Here we look at 7 films that contain boron. Their ionisation energy and minimum direct gap were calculated with PBE, using GPAW 26.7.0, and are collected in the table.

| crystal | crystal structure | film | ionisation energy (eV) | minimum direct gap (eV) |
|---|---|---|---|---|
| Rb3B3H8Cl4(001) | – | 10 Å, Cl at the surface | 3.81 | 1.31 |
| Al5B5Sb2N8(11-20) | – | 7 Å, Sb at the surface | 4.94 | 1.39 |
| Ga2BAs3(11-20) | P3m1 | 7.7 Å | 4.98 | 1.05 |
| GaBSb2(11-20) | R3m | 4.1 Å | 5.02 | 1.05 |
| AlBPN(11-20) | P3m1 | 6.3 Å | 5.30 | 1.91 |
| AlB2AsP2(11-20) | P3m1 | 3.5 Å | 5.64 | 1.55 |
| RbBH4(001) | F-43m | 10.4 Å | 6.54 | 5.61 |

Crystals with a larger minimum direct gap mostly have a higher ionisation energy as well. A case that runs against it is Al5B5Sb2N8(11-20), whose minimum direct gap of 1.39 eV exceeds the 1.05 eV of GaBSb2(11-20), while its ionisation energy of 4.94 eV is lower than the value for GaBSb2(11-20), 5.02 eV.